Effective electron mass and band gap across crystals that contain nitrogen

For 7 crystals that contain nitrogen we calculated the effective electron mass and band gap with RPBE in GPAW 26.7.0, and the results are gathered in the table below. These calculations start from structures that had already been relaxed with PBEsol.

| crystal | structure | electron mass (mₑ) | band gap (eV) |
|---|---|---|---|
| ScAl2B3N6 | P31m | 0.820 | 3.6 |
| Si3N4 | P31c | 0.693 | 4.8 |
| ScAlInN3 | P2_1 | 0.459 | 2.5 |
| Hf3Si2GeN8 | Pm | 0.434 | 2.1 |
| Sr2ZnN2 | I4/mmm | 0.358 | 0.9 |
| AlGa2N3 | P6_3mc | 0.218 | 2.7 |
| SiGePbN4 | I2_12_12_1 | 0.163 | 0.6 |

Of all the crystals in the table, Si3N4 has the largest band gap at 4.8 eV, while SiGePbN4 has the smallest at 0.6 eV. The effective electron mass and the band gap broadly move together here, with a larger effective electron mass typically paired with a larger band gap. Hf3Si2GeN8 and AlGa2N3 break the pattern: Hf3Si2GeN8 has the larger effective electron mass of the two (0.434 mₑ versus 0.218 mₑ), and still its band gap (2.1 eV) is smaller than that of AlGa2N3 (2.7 eV).